Computed volume per atom, density of states near the Fermi level and density for crystals of space group Pm

For 10 crystals of space group Pm, the table gives the volume per atom, density of states near the Fermi level and density as obtained from LDA calculations carried out with SIESTA. The mean atomic mass in the table is not a result of the calculations but follows directly from the chemical formula.

<table>
<tr><th>crystal</th><th>mean atomic mass (u)</th><th>volume per atom (Å³)</th><th>DOS within 0.2 eV of the Fermi level (states/eV per atom)</th><th>density (g/cm³)</th></tr>
<tr><td>Hf3NbAlSi3</td><td>92.5</td><td>16.311</td><td>0.243</td><td>9.41</td></tr>
<tr><td>AgB3P3</td><td>33.3</td><td>16.110</td><td>0.160</td><td>3.43</td></tr>
<tr><td>Pd3IrSi4</td><td>78.0</td><td>14.127</td><td>0.223</td><td>9.17</td></tr>
<tr><td>Ru3W3P2</td><td>114.6</td><td>13.962</td><td>0.701</td><td>13.63</td></tr>
<tr><td>NiPdPt2Si4</td><td>83.5</td><td>13.868</td><td>0.277</td><td>9.99</td></tr>
<tr><td>CoPtIr2Si4</td><td>93.8</td><td>13.488</td><td>0.262</td><td>11.55</td></tr>
<tr><td>Ni2Ru2SiGe3</td><td>70.7</td><td>13.397</td><td>0.415</td><td>8.76</td></tr>
<tr><td>NiCu2Sn</td><td>76.1</td><td>12.997</td><td>0.445</td><td>9.73</td></tr>
<tr><td>Co4SiGe3</td><td>60.2</td><td>12.107</td><td>0.795</td><td>8.26</td></tr>
<tr><td>FeNiBP</td><td>39.1</td><td>9.257</td><td>0.593</td><td>7.01</td></tr>
</table>

Of the crystals listed, Ru3W3P2 has the highest density, 13.63 g/cm³, and AgB3P3 the lowest, 3.43 g/cm³. If the crystals are compared in pairs, the one with the higher density mostly has the higher mean atomic mass too. NiPdPt2Si4 and Hf3NbAlSi3 show that the rule can fail. The density is higher for NiPdPt2Si4 (9.99 g/cm³) than for Hf3NbAlSi3 (9.41 g/cm³), whereas the mean atomic mass is lower for NiPdPt2Si4 (83.5 u) than for Hf3NbAlSi3 (92.5 u). Although the atoms of Hf3NbAlSi3 are heavier, it is the less dense of the two, because they take up more room: the volume per atom is 16.311 Å³ for Hf3NbAlSi3 against 13.868 Å³ for NiPdPt2Si4. Since density is the mean atomic mass divided by the volume per atom, the larger volume more than offsets the heavier atoms.